# Reading a table of crystals that contain copper: Poisson's ratio, volume per atom and elastic constant C11

Consider the following 13 crystals that contain copper. Their Poisson's ratio, volume per atom and elastic constant C11 were calculated using UPET at the PET-OMat-S level, and the results are given in the table.

| crystal | Poisson's ratio | volume per atom (Å³) | C11 (GPa) |
|---|---|---|---|
| AlCuPd2 (I4/mmm) | 0.342 | 13.932 | 221.2 |
| Al3Cu2Ag (P4/mmm) | 0.387 | 14.498 | 145.7 |
| Ta2CuRu (P4mm) | 0.340 | 15.612 | 259.8 |
| Zn2InCuS4 (I-42m) | 0.307 | 20.939 | 91.2 |
| AlGaCo2Cu2Ru2 (P4mm) | 0.340 | 12.512 | 189.9 |
| CuInS2 (P-4m2) | 0.328 | 21.730 | 111.5 |
| CuGeTe2 (P4/mmm) | 0.327 | 23.682 | 79.2 |
| Ti3Cu2Mo (P-3m1) | 0.384 | 14.879 | 204.2 |
| Al2NiCu4 (R3m) | 0.344 | 12.587 | 186.3 |
| Al4CuRh (P4/mmm) | 0.318 | 16.731 | 182.5 |
| CdCuSb (half-Heusler) | 0.334 | 21.541 | 103.0 |
| CoCu2 (fluorite) | 0.450 | 13.839 | 117.2 |
| NiCu3Ru (I4mm) | 0.350 | 12.067 | 263.5 |

Crystals with a higher Poisson's ratio tend, on the whole, to have a smaller volume per atom. This does not hold for every pair. Although the Poisson's ratio of Ti3Cu2Mo (0.384) is higher than that of AlGaCo2Cu2Ru2 (0.340), the volume per atom of Ti3Cu2Mo is larger: 14.879 Å³ against 12.512 Å³. A further case runs against the trend. For Al3Cu2Ag the Poisson's ratio is 0.387 and for Al2NiCu4 it is 0.344, so Al3Cu2Ag has the higher Poisson's ratio. Even so, the volume per atom of Al3Cu2Ag, 14.498 Å³, is larger than the 12.587 Å³ of Al2NiCu4. The Poisson's ratio is highest for CoCu2 (0.450) and lowest for Zn2InCuS4 (0.307).